Here you find 6 crystals of space group P-6m2 that contain nitrogen with their linear thermal expansion coefficient at 300 K, lattice parameter a and c-axis product of resistivity and mean free path, each calculated with PBEsol in VASP.

| crystal | linear thermal expansion at 300 K (×10⁻⁶/K) | a (Å) | c-axis product of resistivity and mean free path (×10⁻¹⁶ Ω m²) |
|---|---|---|---|
| ZrHfN2 | 5.8 | 3.1418 | 6.56 |
| VWN2 | 5.0 | 2.7891 | 7.15 |
| ZrTiN2 | 6.2 | 3.0481 | 8.09 |
| NbVN2 | 4.5 | 2.8655 | 15.46 |
| Ta2MoN3 | 5.0 | 2.9100 | 16.06 |
| TiWN2 | 4.4 | 2.8671 | 73.96 |

As the c-axis product of resistivity and mean free path rises, the linear thermal expansion coefficient at 300 K tends to fall. Compare ZrTiN2 and ZrHfN2: the c-axis product of resistivity and mean free path is 8.09 ×10⁻¹⁶ Ω m² for ZrTiN2 and 6.56 ×10⁻¹⁶ Ω m² for ZrHfN2, while the linear thermal expansion coefficient at 300 K is 6.2 ×10⁻⁶/K and 5.8 ×10⁻⁶/K. So ZrTiN2 has the larger c-axis product of resistivity and mean free path but a larger linear thermal expansion coefficient at 300 K. TiWN2 has the largest c-axis product of resistivity and mean free path in the table, 73.96 ×10⁻¹⁶ Ω m², and ZrHfN2 has the smallest, 6.56 ×10⁻¹⁶ Ω m².